# Computed values of densities of states near the Fermi level for crystals of three elements

My calculations with WC in FLEUR gave the densities of states near the Fermi level of the 15 crystals of three elements shown in the table. The crystal structures used here had already been relaxed with r2SCAN. The mean atomic mass follows from the formula of each crystal and was not obtained from the calculations.

```
crystal   structure  mean atomic mass (u)  DOS within 0.2 eV of the Fermi level (states/eV per atom)
SiSnAs2       I-42d                 74.16                                                      0.121
Ba2PdO3        Immm                 71.51                                                      0.158
Be4CdAu3         R3                 92.42                                                      0.208
NiPdSi2      Pmn2_1                 55.32                                                      0.300
BaPt2B2      I4/mmm                109.82                                                      0.301
CuAgSn         R-3m                 96.71                                                      0.316
Pd4SiGe      P4/mmm                 87.73                                                      0.325
InAu6Sn       Fm-3m                176.92                                                      0.335
BaMgIn3       I-4m2                101.22                                                      0.339
CuAuSn         R-3m                126.41                                                      0.355
Cu4PdSn       F-43m                 79.89                                                      0.483
Ni3CuSn2     P6/mmm                 79.51                                                      0.525
TiNiSi4        Amm2                 36.48                                                      0.543
InNi2Ag3      P-6m2                 92.64                                                      0.612
HfTi5Ge4       P4/m                 70.83                                                      0.848
```

I found the highest density of states near the Fermi level for HfTi5Ge4, at 0.848 states/eV per atom, while the lowest belongs to SiSnAs2, at 0.121 states/eV per atom. As far as this table shows, the density of states near the Fermi level does not follow the mean atomic mass in any obvious way. Ba2PdO3 and HfTi5Ge4 have nearly the same mean atomic mass (71.51 u and 70.83 u), but their densities of states near the Fermi level are clearly different, at 0.158 states/eV per atom and 0.848 states/eV per atom.